Crystals that contain niobium: calculated transverse speed of sound, elastic constant C12 and longitudinal speed of sound

The following table summarizes calculated transverse speed of sound, elastic constant C12 and longitudinal speed of sound for 11 crystals that contain niobium. The calculations employed PET-OMat-S as implemented in UPET 0.3.1. Unlike the other columns, the mean atomic mass is determined by the formula alone and not by the calculations.

| crystal | structure | transverse speed of sound (km/s) | mean atomic mass (u) | C12 (GPa) | longitudinal speed of sound (km/s) |
|---|---|---|---|---|---|
| NbGa12 | Im-3 | 1.57 | 71.5 | 54 | 3.590 |
| Li2NbVO6 | R3 | 3.10 | 25.4 | 59 | 6.099 |
| NaNbSO2 | P4/mmm | 4.45 | 36.0 | 64 | 7.798 |
| Ti2NbAl12Mo | P4/mmm | 4.53 | 38.0 | 94 | 7.458 |
| Ti2NbSiC2 | P-6m2 | 4.88 | 40.1 | 103 | 8.270 |
| Ta2Nb3P5 | P-6m2 | 3.81 | 79.5 | 121 | 6.529 |
| Nb3Co3SiGe2 | P-62m | 3.24 | 69.9 | 121 | 6.070 |
| HfNb4C3 | P6_3/mmc | 2.83 | 73.3 | 161 | 5.772 |
| Hf3Nb3CN5 | P3m1 | 3.51 | 74.7 | 161 | 6.378 |
| Nb3V2CN4 | R-3m | 3.61 | 44.9 | 177 | 7.423 |
| ZrHfNbN3 | I4mm | 3.60 | 67.4 | 243 | 6.672 |

Among the crystals considered, Ti2NbSiC2 has the highest transverse speed of sound (4.88 km/s), while NbGa12 has the lowest (1.57 km/s). In general, the transverse speed of sound is higher where the longitudinal speed of sound is higher, although the relation is not strict. A counterexample is given by Li2NbVO6 and Nb3Co3SiGe2. With a longitudinal speed of sound of 6.099 km/s, Li2NbVO6 exceeds Nb3Co3SiGe2 (6.070 km/s) in this respect, but its transverse speed of sound, 3.10 km/s, is lower than the 3.24 km/s found for Nb3Co3SiGe2.